Crystals of space group P2_1/c: mean nearest-neighbour distance, density and formation energy

This table gives calculated mean nearest-neighbour distance, density and formation energy of 7 crystals of space group P2_1/c. The calculations were done with MACE-MPA-0 in MACE.

| crystal | mean nearest-neighbour distance (Å) | density (g/cm³) | formation energy (eV/atom) |
|---|---|---|---|
| Ca2Bi2O5 | 2.1749 | 6.249 | −2.1218 |
| PdBi | 2.8926 | 11.982 | −0.3258 |
| Sr2Bi2O5 | 2.2119 | 6.801 | −2.1049 |
| RbPH2O4 | 1.4617 | 2.667 | −2.0086 |
| Ba2Bi2O5 | 2.2501 | 7.072 | −2.0554 |
| MgAlPO5 | 1.6589 | 2.621 | −2.8925 |
| CoSb2 | 2.5403 | 8.159 | −0.1829 |

A larger mean nearest-neighbour distance tends to come with a higher density. MgAlPO5 and RbPH2O4 go against this. MgAlPO5 has the larger mean nearest-neighbour distance (1.6589 Å against 1.4617 Å), yet its density, 2.621 g/cm³, is lower than that of RbPH2O4, 2.667 g/cm³. The largest mean nearest-neighbour distance belongs to PdBi with 2.8926 Å, the smallest mean nearest-neighbour distance to RbPH2O4 with 1.4617 Å.